Table of band gaps for crystals of three elements

Calculations with MGGAC in VASP give the band gaps of 12 crystals of three elements. The table collects the results. Each structure had first been relaxed with a different method, HSE06. The column for mean atomic mass is taken from the formula alone, not from the calculations.

| crystal | structure | band gap (eV) | mean atomic mass (u) |
|---|---|---|---|
| LiAlSe2 | I-42d | 4.1 | 47.97 |
| AgGaS2 | P3m1 | 1.7 | 60.43 |
| ScAlN2 | P4/mmm | 1.4 | 24.99 |
| PbGeO3 | cubic perovskite | 0.3 | 65.57 |
| ZnSnP2 | I-42d | 2.0 | 61.51 |
| AlCuO2 | P6_3/mmc | 2.3 | 30.63 |
| Li3BiO4 | I-43m | 2.2 | 36.72 |
| LiAlTe2 | I-42d | 3.3 | 72.28 |
| SrGeO3 | cubic perovskite | 1.5 | 41.65 |
| ZnGeSe3 | R-3 | 1.0 | 74.98 |
| BaSrO2 | P-3m1 | 3.2 | 64.24 |
| ZnGeO3 | R-3 | 3.6 | 37.20 |

Among these crystals, the band gap of LiAlSe2 is largest, namely 4.1 eV. That of PbGeO3 is smallest, namely 0.3 eV. Knowing the mean atomic mass of a crystal in this table does not tell us much about its band gap. Of the crystals listed, 3 contain lithium. Their mean band gap is 3.2 eV. The mean for the remainder is 1.9 eV.